**Change in volume per atom and distance to the site's neighbours across point defects in crystals that contain titanium**

Calculated values of change in volume per atom and distance to the site's neighbours for 7 point defects in crystals that contain titanium follow. All runs used CHGNet 0.3.0 in the chgnet package.

```
crystal	crystal structure	defect	change in volume (%)	mean distance to neighbours (Å)
HfTiC2	P4/mmm	12.5% Mn	-0.90	2.165
ZrTiPb2O6	I4mm	In-doped, cell of 30 atoms	0.66	2.221
TiSi2	Cmcm	6.25% Ga, +1.5% biaxial strain in the (010) plane	0.70	2.669
NaTi2O3	P-3m1	8.33% F	1.25	2.272
Ti5Sn3	P6_3/mcm	Zr-doped, cell of 32 atoms	1.28	3.263
Ba2ZrTiO6	P4mm	16.7% N	1.29	2.127
NaTiO2	R3m	Pb-doped, cell of 28 atoms	8.03	2.507
```

The change in volume per atom does not follow the distance to the site's neighbours in any clear way here. The change in volume per atom averages 2.81 % over the 4 crystals that contain oxygen and 0.36 % over all others.